# A table of crystals of four elements with their volume per atom, density, band gap and formation energy

Here are 10 crystals of four elements. For each one the table gives the volume per atom, density, band gap and formation energy. These are calculated values, from WC runs in SIESTA.

| crystal | structure | volume per atom (Å³) | density (g/cm³) | band gap (eV) | formation energy (eV/atom) |
|---|---|---|---|---|---|
| SrHfO2F2 | R3m | 13.1 | 7.1 | 4.6 | -3.726 |
| Ca3Ag3Sb2As | P-62m | 23.2 | 6.1 | 0.0 | -0.771 |
| Cs4NiPdSb4 | C2/m | 36.6 | 5.4 | 0.3 | -0.482 |
| GePbSeS | Pmm2 | 25.8 | 6.3 | 0.0 | -0.399 |
| ScGa2InS6 | R3 | 19.9 | 4.1 | 1.1 | -0.959 |
| ScGaBi2O6 | R3 | 12.9 | 8.1 | 2.8 | -2.015 |
| LiAlGeO4 | I-4 | 12.3 | 3.3 | 3.8 | -2.296 |
| Al2SiGeO7 | Cm | 10.5 | 3.8 | 3.4 | -2.696 |
| AlGa2As2P | P3m1 | 22.3 | 4.3 | 1.0 | -0.405 |
| LiZn4Bi2P | P4/mmm | 26.2 | 5.7 | 0.0 | 0.159 |

On the whole, a crystal with a larger band gap has a lower formation energy. This is a tendency, not a law. AlGa2As2P and Ca3Ag3Sb2As break the pattern. With 1.0 eV against 0.0 eV, AlGa2As2P has the larger band gap. Its formation energy of -0.405 eV/atom is higher than the -0.771 eV/atom of Ca3Ag3Sb2As. The mean band gap is 3.6 eV for the 4 crystals that contain oxygen, and 0.4 eV for the rest.